For 13 crystals that contain copper, the elastic constant C13, minimum optical phonon frequency, elastic constant C44 and shear modulus were calculated with SevenNet-0 using SevenNet 0.13.0 and are given below.

| crystal | C13 (GPa) | min. optical phonon at Γ (cm⁻¹) | C44 (GPa) | shear modulus (GPa) |
|---|---|---|---|---|
| TiAl8CoCu2 (P422) | 85.0 | 46.07 | 13 | 12.3 |
| Al5CuIr (P-6m2) | 90.6 | 20.25 | 26 | 29.9 |
| Al3CuPt (P3m1) | 94.2 | 86.66 | 21 | 27.4 |
| ZrHfCu6B (P4mm) | 120.6 | 65.67 | 37 | 33.1 |
| Mg2Cu3O5 (R3m) | 83.6 | 41.07 | 17 | 22.4 |
| Sc4Al2CuIr (R-3m) | 71.0 | 24.63 | 20 | 23.9 |
| CuPt2Mo2 (I4mm) | 187.6 | 62.79 | 75 | 55.2 |
| MgCu3O4 (P3m1) | 96.1 | 46.86 | 17 | 17.9 |
| CuIr (WC type) | 177.2 | 103.30 | 56 | 68.4 |
| Fe2Co3Cu3 (P-4m2) | 150.1 | 97.95 | 63 | 45.1 |
| Mg4CuS5 (I4/mmm) | 48.8 | -47.81 | 35 | 33.4 |
| Mg2CuAgAs2 (P-4m2) | 59.7 | 49.16 | 5 | 11.8 |
| AlCuTe2 (P3m1) | 32.1 | 47.52 | 14 | 15.6 |

A general tendency is observed for the elastic constant C44 and the shear modulus to rise together. An exception is formed by ZrHfCu6B and Mg4CuS5: ZrHfCu6B has the higher elastic constant C44 (37 GPa against 35 GPa), yet its shear modulus is lower (33.1 GPa against 33.4 GPa). With 68.4 GPa, the shear modulus of CuIr is the highest in the table. That of Mg2CuAgAs2, 11.8 GPa, is the lowest.

In the table, negative phonon frequencies denote imaginary frequencies, which indicate that the structure is not stable in this form.